Calculated with PBE+D3 in CP2K, the minimum direct gap and mean nearest-neighbour distance of 13 crystals of two elements are collected in the table below.

| crystal | structure | minimum direct gap (eV) | mean nearest-neighbour distance (Å) |
|---|---|---|---|
| InTe | P6_3/mmc | 0.16 | 2.8360 |
| InSe | P-6m2 | 0.21 | 2.6729 |
| SnO2 | Pa-3 | 0.33 | 2.1218 |
| ZnTe | P6_222 | 0.43 | 2.6931 |
| Si3C5 | P-43m | 1.48 | 1.7403 |
| MgTe | rock salt | 2.18 | 2.9893 |
| BaSe | rock salt | 2.35 | 3.3292 |
| BP | R-3m | 2.48 | 1.8602 |
| Si3N4 | Fd-3m | 3.39 | 1.8120 |
| CaS | rock salt | 3.40 | 2.8413 |
| CdCl2 | R-3m | 3.52 | 2.6656 |
| CaCl2 | fluorite | 4.85 | 2.9085 |
| SrF2 | fluorite | 6.90 | 2.5308 |

There is no evident trend linking minimum direct gap to mean nearest-neighbour distance in the data below. The largest mean nearest-neighbour distance in the table belongs to BaSe (3.3292 Å), the smallest to Si3C5 (1.7403 Å). For InSe and CdCl2, mean nearest-neighbour distance is almost identical at 2.6729 Å and 2.6656 Å, whereas minimum direct gap differs clearly, at 0.21 eV and 3.52 eV.